## Crystals that contain caesium compared by electronic permittivity and minimum direct gap

We calculate the electronic permittivity and minimum direct gap of 13 crystals that contain caesium. We use LDA and run the calculations in Quantum ESPRESSO. The table below shows the results. The crystal structures come from an earlier relaxation with PBEsol. The mean atomic mass is not a calculated result. It follows from the formula alone.

```
crystal                    electronic relative permittivity  mean atomic mass (u)  minimum direct gap (eV)
Cs2SiF6 (Fm-3m)                                       2.072                  45.3                     7.02
CsKH2F4 (I422)                                        2.056                  31.3                     6.20
Cs2LiLaCl6 (Fm-3m)                                    3.058                  62.4                     4.82
Cs2GeCl6 (Fm-3m)                                      3.053                  61.2                     2.00
Cs2NaYCl6 (Fm-3m)                                     2.889                  59.0                     4.93
Cs3AlF6 (Fm-3m)                                       2.339                  54.0                     6.31
CsMgF3 (cubic perovskite)                             2.522                  42.8                     6.76
CsAlO2 (Fd-3m)                                        3.310                  48.0                     4.36
CsN3 (P4/mmm)                                         2.735                  43.7                     3.77
CsKHCl (P4mm)                                         2.694                  52.1                     3.00
Cs2O (R-3m)                                           4.764                  93.9                     1.40
Cs2NaLaCl6 (Fm-3m)                                    2.834                  64.0                     4.98
Cs3BrCl2 (P-6m2)                                      2.615                  91.6                     4.18
```

At the top of the electronic permittivity scale stands Cs2O, with 4.764. At the bottom stands CsKH2F4, with 2.056. Crystals with a higher electronic permittivity mostly have a smaller minimum direct gap.

An exception is Cs2LiLaCl6 against CsKHCl. Its electronic permittivity is higher (3.058 against 2.694), yet its minimum direct gap is larger (4.82 eV against 3.00 eV). Cs2LiLaCl6 and Cs2GeCl6 match closely in electronic permittivity, at 3.058 and 3.053. In minimum direct gap they differ clearly, with 4.82 eV and 2.00 eV. The 4 crystals that contain fluorine have a mean electronic permittivity of 2.247. The others have a mean of 3.106.